**Data set of tellurium vacancies with maximum shift of a host atom, gap between filled and empty levels, defect formation energy and outward shift of the neighbours**

The data set covers 15 tellurium vacancies. For each of them it gives the maximum shift of a host atom, gap between filled and empty levels, defect formation energy and outward shift of the neighbours, calculated with r2SCAN+D3(BJ) using VASP 6.6.1.

```
crystal      crystal structure                                      defect  max. shift of a host atom (Å)  gap between filled and empty levels (eV)  defect formation energy (eV)  mean outward shift of neighbours (Å)
Ga2TeSe                 P6_3mc                Te vacancy, cell of 31 atoms                            0.2                                     0.235                          2.61                                 −0.24
Mo2TeSe3                  P3m1                Te vacancy, cell of 23 atoms                            0.1                                     0.344                          2.29                                 −0.08
Mo4Te2Se3S3                 Pm  Te vacancy (site 1 of 2), cell of 23 atoms                            0.1                                     0.290                          2.05                                 −0.07
W2TeSe2S                  P3m1                Te vacancy, cell of 23 atoms                            0.2                                     0.658                          1.88                                 −0.12
Mo2TeSeS2                 P3m1                Te vacancy, cell of 23 atoms                            0.1                                     0.000                          1.88                                 −0.06
Ga8Te2Se3S3                 P1  Te vacancy (site 2 of 2), cell of 31 atoms                            0.4                                     0.458                          1.87                                 −0.32
In2TeSe                    R3m                Te vacancy, cell of 27 atoms                            0.5                                     0.736                          1.82                                 −0.41
Sb2Te3                    R-3m  Te vacancy (6-fold site), cell of 34 atoms                            0.2                                     0.000                          1.79                                 −0.10
W2TeSeS2                  P3m1                Te vacancy, cell of 23 atoms                            0.1                                     0.343                          1.75                                 −0.10
BiSb3Te3Se3                R3m  Te vacancy (site 3 of 3), cell of 29 atoms                            0.4                                     0.230                          1.72                                 −0.12
BiSb5Te9                  P3m1  Te vacancy (site 1 of 9), cell of 44 atoms                            0.2                                     0.094                          1.66                                 −0.14
Sb6Te8Se                    Cm  Te vacancy (site 4 of 5), cell of 29 atoms                            0.3                                     0.305                          1.58                                 −0.07
Sb4Te5Se                  C2/m  Te vacancy (site 1 of 3), cell of 29 atoms                            0.4                                     0.325                          1.50                                 −0.16
Al2Te3                      R3  Te vacancy (site 1 of 4), cell of 29 atoms                            0.7                                     0.958                          0.87                                 −0.35
Ga7InTe3Se5               P3m1  Te vacancy (site 3 of 3), cell of 47 atoms                            0.5                                     0.632                          0.68                                 −0.43
```

Sorting by maximum shift of a host atom brings out a trend: the defect formation energy is mostly lower where the maximum shift of a host atom is larger, even if not in every case. Not every pair follows this. The Te vacancy in Ga8Te2Se3S3 has a larger maximum shift of a host atom than the Te vacancy in BiSb5Te9, 0.4 Å against 0.2 Å, yet its defect formation energy is higher: 1.87 eV against 1.66 eV. The highest defect formation energy in the table belongs to the Te vacancy in Ga2TeSe, at 2.61 eV, and the lowest to the Te vacancy in Ga7InTe3Se5, at 0.68 eV. The defects are neutral, and their energies are for atoms exchanged with the pure elements.